# Calculated effective hole mass and band gap for crystals of three elements

Below are effective hole mass and band gap of 15 crystals of three elements. All values come from PBE calculations run in PySCF. Before these runs, all structures were relaxed using r2SCAN.

| crystal | hole mass (mₑ) | band gap (eV) |
|---|---|---|
| AlGa2Sb3 (P3m1) | 0.058 | 0.306 |
| Au3AsS3 (R3m) | 1.345 | 0.365 |
| Pb3SeS2 (I4/mmm) | 0.126 | 0.385 |
| CsSnBr3 (cubic perovskite) | 0.062 | 0.597 |
| CsGeBr3 (cubic perovskite) | 0.065 | 0.654 |
| AlGa2As3 (P3m1) | 0.123 | 0.779 |
| ZrSiC2 (P3m1) | 0.352 | 0.886 |
| Al3As2P (P3m1) | 0.277 | 1.495 |
| AlGa2P3 (P3m1) | 0.260 | 1.533 |
| HfSi7C8 (Pm) | 1.268 | 1.600 |
| Si7SnC8 (Pm) | 0.677 | 1.625 |
| CsPbBr3 (cubic perovskite) | 0.170 | 1.782 |
| CsLi3S2 (P-3m1) | 2.540 | 2.671 |
| CsPbBr3 (Pnma) | 1.587 | 2.924 |
| CsCaBr3 (cubic perovskite) | 1.402 | 4.498 |

The band gap and the effective hole mass tend to rise together, with some exceptions. Not every pair follows this. For CsPbBr3 (cubic perovskite) the band gap is 1.782 eV, for Au3AsS3 it is 0.365 eV, yet the effective hole mass of CsPbBr3 (cubic perovskite), at 0.170 mₑ, is smaller than the 1.345 mₑ of Au3AsS3.

As is usual for PBE, the calculated band gaps tend to fall short of measured ones.